The table lists the band gap, lattice parameter a, density and formation energy of 6 crystals of space group Fd-3m that contain selenium, which we calculate with PBE in GPAW.

| crystal | band gap (eV) | a (Å) | density (g/cm³) | formation energy (eV/atom) |
|---|---|---|---|---|
| CsSb2Se6 | 0.000 | 13.574 | 4.5 | -0.1818 |
| CsW2Se6 | 0.000 | 13.271 | 5.5 | -0.2417 |
| SnSe2 | 0.376 | 11.040 | 5.5 | -0.3371 |
| MnSe2 | 0.000 | 10.137 | 5.4 | -0.4685 |
| NaSbSe2 | 0.963 | 11.889 | 4.8 | -0.6340 |
| NaBiSe2 | 1.372 | 12.070 | 5.9 | -0.7345 |

In most cases a higher formation energy comes with a smaller band gap. A case that does not fit is the comparison of SnSe2 (formation energy -0.3371 eV/atom, band gap 0.376 eV) with MnSe2 (formation energy -0.4685 eV/atom, band gap 0.000 eV), where the higher formation energy is accompanied by a larger band gap.